# Results for crystals that contain zinc: density, formation energy and mean nearest-neighbour distance

The table lists the density, formation energy and mean nearest-neighbour distance of 14 crystals that contain zinc, which we calculate with MACE-MPA-0 in MACE 0.3.16. The mean atomic mass does not come from the calculations: it follows from the formula.

```
crystal	structure	density (g/cm³)	mean atomic mass (u)	formation energy (eV/atom)	mean nearest-neighbour distance (Å)
Zn3In	Pmm2	6.862	77.7	0.09	2.752
ZrZn4Bi2As2	P4/mmm	7.221	102.3	-0.05	2.732
Zn3Pt	P-6m2	10.872	97.8	-0.21	2.677
Zn4PbTe4Se	R3m	5.597	105.8	-0.45	2.675
Zn2CdTeS2	Imm2	4.825	72.5	-0.61	2.465
ZnCdCu2O4	Pmm2	7.045	46.1	-0.84	2.091
MgZn5S6	R3	3.629	45.3	-0.91	2.367
ZnBeS2	P-4m2	3.342	34.6	-0.91	2.194
ZnGeO2	R-3m	5.945	42.5	-1.04	2.238
CaZnS2	Pmmn	3.524	42.4	-1.28	2.595
ZnIn2O4	R3m	6.247	51.3	-1.62	2.086
MgZn2CdO4	P3m1	5.130	41.4	-1.74	2.019
Mg5ZnO6	Cmmm	4.022	23.6	-2.60	2.124
La2ZnSnO6	R-3	6.919	55.8	-2.65	2.140
```

- As a tendency, the table pairs a higher density with a higher mean atomic mass.
- The tendency does not hold for ZnCdCu2O4 and Zn4PbTe4Se. Although ZnCdCu2O4 has the higher density of the two, 7.045 g/cm³ against 5.597 g/cm³, its mean atomic mass of 46.1 u is lower than the 105.8 u of Zn4PbTe4Se.
- Zn4PbTe4Se is less dense than ZnCdCu2O4 despite its heavier atoms. The reason is the volume per atom, which is 31.394 Å³ for Zn4PbTe4Se and 10.869 Å³ for ZnCdCu2O4.

Calculations like these cannot tell whether every listed crystal can be made, and some exist only on paper.